The table below lists the basal-plane product of resistivity and mean free path and volume per atom of 12 crystals that contain carbon, all calculated with PBEsol in VASP 6.6.1.

| crystal | structure | basal-plane product of resistivity and mean free path (×10⁻¹⁶ Ω m²) | volume per atom (Å³) |
|---|---|---|---|
| TaNbMo2C2 | P3m1 | 11.98 | 12.964 |
| Ge5C | P3m1 | 80.15 | 19.098 |
| ZrNbC2 | R-3m | 11.44 | 11.795 |
| Sc2C | P-3m1 | 11.68 | 17.590 |
| TiTa2C3 | P-3m1 | 8.82 | 10.639 |
| Ta2VSiC2 | I4mm | 18.35 | 13.005 |
| Zr2TiC3 | P-3m1 | 30.86 | 11.814 |
| TiVC2 | R-3m | 10.88 | 9.273 |
| ZrHf2CN2 | I4/mmm | 8.58 | 11.796 |
| ZrMoC | I4_1md | 15.52 | 14.444 |
| Zr3C2N | P-3m1 | 13.39 | 12.464 |
| Ti2C | CdI2 type | 11.62 | 12.949 |

If we compare two crystals, the one with the larger volume per atom will in most cases also have the larger basal-plane product of resistivity and mean free path. Sc2C and Zr2TiC3 go against the tendency. Although the volume per atom of Sc2C is larger (17.590 Å³ versus 11.814 Å³), its basal-plane product of resistivity and mean free path is smaller than that of Zr2TiC3 (11.68 ×10⁻¹⁶ Ω m² versus 30.86 ×10⁻¹⁶ Ω m²). The basal-plane product of resistivity and mean free path is largest for Ge5C, at 80.15 ×10⁻¹⁶ Ω m², and smallest for ZrHf2CN2, at 8.58 ×10⁻¹⁶ Ω m². Calculations of this kind do not tell us whether all of these crystals can actually be made. Some of them exist only on paper.